Below are 8 crystals of space group P-3m1 that contain bismuth with their elastic constant C33 and minimum direct gap, all computed at the PBEsol level using VASP.

```json
[
  {"crystal": "CsMo2BiO8", "C33 (GPa)": 25, "minimum direct gap (eV)": 3.5},
  {"crystal": "Ca3Bi2", "C33 (GPa)": 32, "minimum direct gap (eV)": 0.4},
  {"crystal": "Sr2CaBi2", "C33 (GPa)": 43, "minimum direct gap (eV)": 0.1},
  {"crystal": "Bi2SO2", "C33 (GPa)": 160, "minimum direct gap (eV)": 2.0},
  {"crystal": "YBiO3", "C33 (GPa)": 166, "minimum direct gap (eV)": 2.3},
  {"crystal": "GaAg2BiO4", "C33 (GPa)": 345, "minimum direct gap (eV)": 1.6},
  {"crystal": "GaCu2BiO4", "C33 (GPa)": 361, "minimum direct gap (eV)": 1.2},
  {"crystal": "GaAu2BiO4", "C33 (GPa)": 386, "minimum direct gap (eV)": 1.0}
]
```

- Of all entries, CsMo2BiO8 has the largest minimum direct gap, at 3.5 eV, and Sr2CaBi2 the smallest, at 0.1 eV.
- No clear link between minimum direct gap and elastic constant C33 appears in these data.
- Along the series GaCu2BiO4 1.2 eV, GaAg2BiO4 1.6 eV, GaAu2BiO4 1.0 eV, the minimum direct gap goes up at some steps and down at others.

Calculations of this kind do not show whether all of these crystals can be made, and some exist only on paper.